The gap between filled and empty levels and outward shift of the neighbours of oxygen vacancies

This section collects the gap between filled and empty levels and outward shift of the neighbours of 8 oxygen vacancies. Every value was obtained from r2SCAN calculations carried out in the unnamed code.

| crystal | crystal structure | defect | gap between filled and empty levels (eV) | mean outward shift of neighbours (Å) |
|---|---|---|---|---|
| ThO2 | Pnma | O vacancy (3-fold site), cell of 23 atoms | 0.77 | 0.05 |
| LaYO3 | R32 | O vacancy (site 1 of 2), cell of 39 atoms | 0.99 | 0.04 |
| Li2ZnSeO | P4/mmm | O vacancy, cell of 39 atoms | 0.00 | 0.04 |
| ScAlO3 | R3c | O vacancy, cell of 69 atoms | 2.22 | −0.01 |
| GeSn3O8 | Cmmm | O vacancy (site 1 of 3), cell of 47 atoms | 1.86 | −0.10 |
| ZnO | P4_2/mnm | O vacancy, +3% biaxial strain in the (001) plane, cell of 31 atoms | 1.92 | −0.15 |
| Na3LiAl4O8 | C2 | O vacancy (site 3 of 4), cell of 31 atoms | 3.29 | −0.18 |
| Si6GeSnO16 | C2 | O vacancy (site 2 of 8), cell of 23 atoms | 4.22 | −0.35 |

The outward shift of the neighbours and the gap between filled and empty levels broadly move in opposite directions. Where the outward shift of the neighbours is larger, the gap between filled and empty levels is usually smaller. Comparing the O vacancy in ThO2 with the O vacancy in Li2ZnSeO shows a departure from the tendency: the O vacancy in ThO2 has the larger outward shift of the neighbours (0.05 Å versus 0.04 Å) but the larger gap between filled and empty levels (0.77 eV versus 0.00 eV). Of the crystals listed, the O vacancy in ThO2 has the largest outward shift of the neighbours (0.05 Å), while the smallest outward shift of the neighbours belongs to the O vacancy in Si6GeSnO16 (−0.35 Å).